**Density, mean nearest-neighbour distance, band gap and effective hole mass of crystals that contain chlorine**

The density, mean nearest-neighbour distance, band gap and effective hole mass given here for 9 crystals that contain chlorine are results of MS2 calculations carried out with VASP.

\begin{tabular}{lrrrr}
\hline
crystal & density (g/cm³) & mean nearest-neighbour distance (Å) & band gap (eV) & hole mass (mₑ) \\
\hline
KAs4ClO6 (P6/mmm) & 3.613 & 2.07 & 3.7 & 1.38 \\
Rb2CdCl4 (I4/mmm) & 3.167 & 2.79 & 3.7 & 0.78 \\
CsGeCl3 (cubic perovskite) & 3.549 & 2.85 & 1.0 & 0.10 \\
CsCdCl3 (cubic perovskite) & 3.998 & 2.85 & 2.2 & 0.62 \\
Cs2AgBiCl6 (Fm-3m) & 4.186 & 2.92 & 1.9 & 0.43 \\
CsSnCl3 (cubic perovskite) & 3.470 & 3.01 & 0.8 & 0.09 \\
CsSnBrCl2 (P4/mmm) & 3.698 & 3.04 & 0.6 & 0.07 \\
CsPbCl3 (cubic perovskite) & 4.075 & 3.07 & 2.2 & 0.20 \\
CsSnIBrCl (Pmmm) & 4.044 & 3.13 & 0.3 & 0.05 \\
\hline
\end{tabular}

The largest effective hole mass in the table is found for KAs4ClO6 (1.38 mₑ), the smallest for CsSnIBrCl (0.05 mₑ). Where the band gap is larger, the effective hole mass is usually larger too. An exception is CsPbCl3: its band gap is larger than that of Cs2AgBiCl6 (2.2 eV against 1.9 eV), yet its effective hole mass is smaller (0.20 mₑ against 0.43 mₑ). The series CsGeCl3 0.10 mₑ, CsSnCl3 0.09 mₑ, CsPbCl3 0.20 mₑ follows one element down its group, yet the effective hole mass does not move in one direction.